## Band gap, volume per atom and effective hole mass of crystals that contain aluminium

Here are 10 crystals that contain aluminium together with their band gap, volume per atom and effective hole mass. These values are calculated, not measured: the method is PBEsol, and the program is VASP.

| crystal | band gap (eV) | volume per atom (Å³) | hole mass (mₑ) |
|---|---|---|---|
| AlGa2SbAs2 (Imm2) | 0.4 | 24.74 | 0.08 |
| Al3GaIn4P8 (P3m1) | 1.3 | 22.72 | 0.29 |
| Al3Ga2As4P (I-4m2) | 1.1 | 22.32 | 0.19 |
| AlGa7As6P2 (Cm) | 0.8 | 22.04 | 0.12 |
| Al3AsP2 (C222_1) | 1.4 | 21.24 | 0.31 |
| Sc2AlGa4InO12 (P1) | 2.6 | 11.45 | 5.09 |
| Al2Ga3N5 (Cm) | 2.5 | 11.00 | 0.49 |
| ScZn2Al3O8 (R-3m) | 3.5 | 10.05 | 1.32 |
| Y2Al5N7 (R-3m) | 0.4 | 9.98 | 0.43 |
| Al2CO (R-3m) | 0.6 | 9.95 | 0.62 |

In most rows, the volume per atom is smaller when the effective hole mass is larger. This is a tendency rather than a strict rule. An exception appears with Sc2AlGa4InO12 and Y2Al5N7. Although Sc2AlGa4InO12 has the larger effective hole mass (5.09 mₑ against 0.43 mₑ), its volume per atom of 11.45 Å³ is larger than the 9.98 Å³ of Y2Al5N7. The volume per atom ranges from 9.95 Å³ for Al2CO up to 24.74 Å³ for AlGa2SbAs2.